Calculated density, density of states near the Fermi level and volume per atom for crystals of space group Cm

Entries: 16 crystals of space group Cm. Columns: density, density of states near the Fermi level and volume per atom, as calculated with PBEsol in GPAW 26.7.0.

```json
[
  {"crystal": "Zr2HfWC4", "density (g/cm³)": 10.4, "DOS within 0.2 eV of the Fermi level (states/eV per atom)": 0.30, "volume per atom (Å³)": 11.81},
  {"crystal": "WMo2Si5Ge", "density (g/cm³)": 8.0, "DOS within 0.2 eV of the Fermi level (states/eV per atom)": 0.10, "volume per atom (Å³)": 13.59},
  {"crystal": "Al5CoNi", "density (g/cm³)": 4.4, "DOS within 0.2 eV of the Fermi level (states/eV per atom)": 0.52, "volume per atom (Å³)": 13.65},
  {"crystal": "WMoSi3Ge", "density (g/cm³)": 8.8, "DOS within 0.2 eV of the Fermi level (states/eV per atom)": 0.11, "volume per atom (Å³)": 13.74},
  {"crystal": "Zn2Al5Cu3", "density (g/cm³)": 5.2, "DOS within 0.2 eV of the Fermi level (states/eV per atom)": 0.27, "volume per atom (Å³)": 14.55},
  {"crystal": "Al4Ru3", "density (g/cm³)": 6.7, "DOS within 0.2 eV of the Fermi level (states/eV per atom)": 0.57, "volume per atom (Å³)": 14.59},
  {"crystal": "Al3NiAg3", "density (g/cm³)": 7.4, "DOS within 0.2 eV of the Fermi level (states/eV per atom)": 0.24, "volume per atom (Å³)": 14.91},
  {"crystal": "Si3Sn2C3", "density (g/cm³)": 4.9, "DOS within 0.2 eV of the Fermi level (states/eV per atom)": 0.17, "volume per atom (Å³)": 15.14},
  {"crystal": "Ni3AgSn2Sb", "density (g/cm³)": 9.1, "DOS within 0.2 eV of the Fermi level (states/eV per atom)": 0.46, "volume per atom (Å³)": 16.84},
  {"crystal": "Ce2ZnCu3", "density (g/cm³)": 8.3, "DOS within 0.2 eV of the Fermi level (states/eV per atom)": 1.47, "volume per atom (Å³)": 17.82},
  {"crystal": "AuHgPbP2", "density (g/cm³)": 10.1, "DOS within 0.2 eV of the Fermi level (states/eV per atom)": 0.34, "volume per atom (Å³)": 21.96},
  {"crystal": "CuGe4Te3Se2", "density (g/cm³)": 6.5, "DOS within 0.2 eV of the Fermi level (states/eV per atom)": 0.37, "volume per atom (Å³)": 22.69},
  {"crystal": "Sr3Zr3Co2Ni2", "density (g/cm³)": 5.6, "DOS within 0.2 eV of the Fermi level (states/eV per atom)": 0.99, "volume per atom (Å³)": 22.91},
  {"crystal": "Si3Ge4Sn3", "density (g/cm³)": 4.9, "DOS within 0.2 eV of the Fermi level (states/eV per atom)": 0.07, "volume per atom (Å³)": 24.94},
  {"crystal": "Rb2Cu2Br3Cl3", "density (g/cm³)": 4.2, "DOS within 0.2 eV of the Fermi level (states/eV per atom)": 0.66, "volume per atom (Å³)": 25.71},
  {"crystal": "Si3Sn2Pb3", "density (g/cm³)": 6.4, "DOS within 0.2 eV of the Fermi level (states/eV per atom)": 0.25, "volume per atom (Å³)": 30.45}
]
```

- The density of states near the Fermi level is highest for Ce2ZnCu3 and lowest for Si3Ge4Sn3, at 1.47 states/eV per atom and 0.07 states/eV per atom.
- No clear link between the density of states near the Fermi level and the volume per atom is visible here.
- Averaged over the 5 crystals that contain silicon, the density of states near the Fermi level is 0.14 states/eV per atom, against 0.56 states/eV per atom for the remaining ones.